## Calculated volume per atom, lattice parameter c and density for crystals of space group P6/mmm

We calculate the volume per atom, lattice parameter c and density of 6 crystals of space group P6/mmm with EAM, using LAMMPS, and collect the results below. We take the mean atomic mass from the formula. It is not a calculation result.

```
crystal  volume per atom (Å³)  c (Å)  mean atomic mass (u)  density (g/cm³)
Ag                     17.719  2.785                 107.9           10.109
Cu2W                   13.658  2.613                 103.6           12.601
TaCu2                  13.715  2.627                 102.7           12.432
Nb                     18.540  2.735                  92.9            8.321
ZrTi2                  19.543  2.951                  62.3            5.295
AlNi                   13.634  3.917                  42.8            5.218
```

- Cu2W tops the table in density with 12.601 g/cm³. AlNi sits at the bottom with 5.218 g/cm³.
- A higher density usually goes with a smaller lattice parameter c in this set.
- One exception is Ag compared with Nb. Its density is higher (10.109 g/cm³ against 8.321 g/cm³), while its lattice parameter c is larger (2.785 Å against 2.735 Å).
- ZrTi2 and AlNi have nearly the same density, 5.295 g/cm³ and 5.218 g/cm³, but clearly different lattice parameters c, 2.951 Å and 3.917 Å.